### Calculated effective hole mass, effective electron mass and band gap for crystals that contain magnesium

We calculated the effective hole mass, effective electron mass and band gap of 6 crystals that contain magnesium with optB88-vdW in VASP. The table gives the values. The geometries came from an earlier relaxation with r2SCAN.

```
crystal             hole mass (mₑ)  electron mass (mₑ)  band gap (eV)
MgZnCd2Te4 (Cm)               0.21                 0.1            1.0
MgZnCd2Se4 (Cm)               0.25                 0.1            1.0
MgZnCd2S4 (Cm)                0.42                 0.2            1.6
Mg2HgSe2S (Cmc2_1)            0.44                 0.2            1.5
MgCdGeSnO6 (R3)               2.06                 0.2            1.7
Mg2PbSe2S (Cmc2_1)            1.12                 1.0            2.2
```

We compared the 3 crystals that contain zinc with the rest: their mean band gap was 1.2 eV, compared with 1.8 eV for the others. The effective electron mass and the band gap mostly rose together: crystals with a larger effective electron mass generally showed a larger band gap.